Table of maximum shift of a host atom and maximum gap near the Fermi level for copper interstitials in crystals that contain sulfur

For 16 copper interstitials in crystals that contain sulfur, we calculated the maximum shift of a host atom and maximum gap near the Fermi level with PBEsol, using VASP 6.6.1. The results are collected in the table below.

```
crystal    crystal structure                                                                    defect  max. shift of a host atom (Å)  max. gap near the Fermi level (eV)
LiYS2                   R-3m                                         Cu interstitial, cell of 29 atoms                            0.4                               1.564
MgZnCd4S6               P3m1                                         Cu interstitial, cell of 37 atoms                            0.1                               0.959
PtS                 P4_2/mmc  Cu interstitial, −1% biaxial strain in the (001) plane, cell of 33 atoms                            0.2                               0.228
YTlS2                   R-3m                                         Cu interstitial, cell of 29 atoms                            0.6                               1.292
AlCuS2                 I-42d                                         Cu interstitial, cell of 33 atoms                            0.3                               1.295
MgS                rock salt                                         Cu interstitial, cell of 33 atoms                            0.3                               2.608
Mg2HgSeS2               P3m1                                         Cu interstitial, cell of 25 atoms                            0.7                               0.234
InTlS2                  R-3m                                         Cu interstitial, cell of 29 atoms                            0.7                               0.299
ZnCd3SeS3                R3m                                         Cu interstitial, cell of 33 atoms                            0.1                               0.721
SnS2                   Fd-3m                                         Cu interstitial, cell of 25 atoms                            0.0                               0.621
Zn2CdSeS2              I-4m2                                         Cu interstitial, cell of 31 atoms                            0.1                               1.015
ZnS                   P6_3mc                                         Cu interstitial, cell of 33 atoms                            0.2                               1.692
NaYS2                   R-3m                                         Cu interstitial, cell of 29 atoms                            0.4                               1.802
BeCdSeS                 Pmm2                                         Cu interstitial, cell of 33 atoms                            0.5                               1.212
Cd2SeS                  P3m1                                         Cu interstitial, cell of 37 atoms                            0.5                               0.450
In2S3                   R-3c                                         Cu interstitial, cell of 31 atoms                            0.3                               0.359
```

In this table, the maximum shift of a host atom shows no clear dependence on the maximum gap near the Fermi level. Of all the entries, the Cu interstitial in MgS reaches the largest maximum gap near the Fermi level (2.608 eV), while the Cu interstitial in PtS has the smallest maximum gap near the Fermi level (0.228 eV).